# Log entry: change in volume per atom and distance to the site's neighbours of point defects in crystals that contain selenium

For 12 point defects in crystals that contain selenium we now have change in volume per atom and distance to the site's neighbours, calculated at the SevenNet-l3i5+D3(BJ) level in SevenNet. They are all in the table.

| crystal | crystal structure | defect | change in volume (%) | mean distance to neighbours (Å) |
|---|---|---|---|---|
| WMo3Se4S4 | R3m | P-doped, cell of 24 atoms | -0.492 | 2.41 |
| GaIn3Se3S | P3m1 | Te-doped, cell of 32 atoms | 2.155 | 2.82 |
| RbLuSe2 | R-3m | As-doped, cell of 28 atoms | 0.194 | 2.80 |
| WMoTeSe3 | P-3m1 | 25% In | 2.496 | 2.87 |
| Ga3InSeS3 | P3m1 | I-doped, cell of 32 atoms | 1.923 | 2.75 |
| SbAs5Te7Se2 | P3m1 | S-doped, cell of 45 atoms | -0.410 | 2.52 |
| Se | P3_221 | Sb-doped, cell of 27 atoms | -0.446 | 2.69 |
| GaIn3TeSe3 | P3m1 | As-doped, cell of 32 atoms | -1.491 | 2.44 |
| Ga4Te2SeS | P3m1 | Sn-doped, cell of 32 atoms | 0.845 | 2.76 |
| SnSe2 | CdI2 type | Al-doped, cell of 27 atoms | -2.179 | 2.59 |
| ZnSe | wurtzite | Sb-doped, +0.75% biaxial strain in the (0001) plane, cell of 36 atoms | 0.739 | 2.54 |
| In4Se3S | P3m1 | 16.7% Br | 0.701 | 2.93 |

The change in volume per atom runs from -2.179 % for Al-doped SnSe2 up to 2.496 % for WMoTeSe3 with 25% In. Roughly speaking, distance to the site's neighbours follows change in volume per atom: a larger change in volume per atom mostly goes with a larger distance to the site's neighbours. Compare I-doped Ga3InSeS3 with In4Se3S with 16.7% Br: change in volume per atom is 1.923 % and 0.701 %, distance to the site's neighbours is 2.75 Å and 2.93 Å. So I-doped Ga3InSeS3 has the larger change in volume per atom but the smaller distance to the site's neighbours.